Minimum direct gaps of crystals of space group P-4m2

VASP was used to calculate the minimum direct gaps of 7 crystals of space group P-4m2 with G0W0@PBEsol, and the results were entered in the table. Structural relaxation had been carried out earlier with a different method, PBEsol. Unlike the other columns, the mean atomic mass was derived from the formula rather than calculated.

```
crystal     mean atomic mass (u)  minimum direct gap (eV)
In4AsP3                    78.39                     0.80
ZrHfS4                     66.33                     1.44
AlGa3As2P2                 55.99                     1.80
HfSnO4                     60.20                     3.39
NbAlO4                     30.65                     3.70
ZrTiO4                     33.85                     4.06
Hf2SiGeO8                  48.81                     5.42
```

No crystal in the table exceeded Hf2SiGeO8 in minimum direct gap, which came to 5.42 eV, and none fell below In4AsP3, at 0.80 eV. Crystals with a higher mean atomic mass tended to have a smaller minimum direct gap. An exception was Hf2SiGeO8: its mean atomic mass of 48.81 u was higher than the 30.65 u of NbAlO4, yet its minimum direct gap, 5.42 eV, was larger than that of NbAlO4, 3.70 eV. Averaged over the 4 crystals that contain oxygen, the minimum direct gap was 4.14 eV, and over the rest 1.35 eV.